Calculated mean nearest-neighbour distance and basal-plane product of resistivity and mean free path of crystals of space group P6/mmm

We calculated the mean nearest-neighbour distance and basal-plane product of resistivity and mean free path of 8 crystals of space group P6/mmm. The calculations used r2SCAN and were run in the unnamed plane-wave code. Unlike the other columns, the mean atomic mass was not calculated. It is taken from the formula.

| crystal | mean nearest-neighbour distance (Å) | basal-plane product of resistivity and mean free path (×10⁻¹⁶ Ω m²) | mean atomic mass (u) |
|---|---|---|---|
| SrB2 | 2.248 | 10.890 | 36 |
| MgCu2 | 2.535 | 7.366 | 50 |
| VB2 | 1.912 | 7.945 | 24 |
| CaZn5 | 2.668 | 12.342 | 61 |
| NbB2 | 2.008 | 6.125 | 38 |
| SrAg5 | 2.904 | 15.840 | 104 |
| TaB2 | 2.000 | 5.826 | 68 |
| LaRu2 | 2.702 | 10.387 | 114 |

The largest basal-plane product of resistivity and mean free path belongs to SrAg5, at 15.840 ×10⁻¹⁶ Ω m². The smallest belongs to TaB2, at 5.826 ×10⁻¹⁶ Ω m². Crystals with a larger mean nearest-neighbour distance mostly have a larger basal-plane product of resistivity and mean free path as well. NbB2 and VB2 go against this. NbB2 has a larger mean nearest-neighbour distance (2.008 Å against 1.912 Å), yet its basal-plane product of resistivity and mean free path is smaller (6.125 ×10⁻¹⁶ Ω m² against 7.945 ×10⁻¹⁶ Ω m²).